Here are 12 films that contain oxygen with their mean nearest-neighbour distance and ionisation energy. These values come from PBEsol calculations run in SIESTA 5.4.2.

| crystal | crystal structure | film | mean nearest-neighbour distance (Å) | ionisation energy (eV) |
|---|---|---|---|---|
| BaLa2HfO6(001) | – | 9 Å, La at the surface | 2.17 | 3.8 |
| ZnO(001) | rock salt | 4.3 Å | 2.11 | 5.2 |
| LiInO2(11-20) | R-3m | 9.5 Å | 2.08 | 5.3 |
| CdPdO2(110) | Pmna | 7.0 Å | 2.02 | 5.2 |
| ZrO2(100) | P4_2/nmc | 7.2 Å | 2.01 | 5.7 |
| Li2O(111) | antifluorite | 13.4 Å | 2.00 | 3.9 |
| HfO2(100) | I4_1/amd | 6.0 Å | 1.98 | 6.4 |
| TaAgO3(11-20) | R-3c | 5.5 Å | 1.95 | 5.7 |
| RbBrO3(11-20) | R3m | 12.3 Å | 1.95 | 6.6 |
| Ta2O5(001) | C2/m | 6.9 Å | 1.91 | 6.2 |
| Nb2O5(010) | Pmmn | 13.0 Å | 1.88 | 5.6 |
| Si4SeO7(110) | – | 12 Å, Se at the surface | 1.67 | 6.5 |

On the whole, ionisation energy and mean nearest-neighbour distance move in opposite directions here. Where the ionisation energy is higher, the mean nearest-neighbour distance is usually smaller. Compare HfO2(100) with Nb2O5(010). Although HfO2(100) has the higher ionisation energy, 6.4 eV against 5.6 eV, its mean nearest-neighbour distance of 1.98 Å is larger than that of Nb2O5(010), 1.88 Å. If you sort by ionisation energy, RbBrO3(11-20) comes out on top with 6.6 eV and BaLa2HfO6(001) at the bottom with 3.8 eV.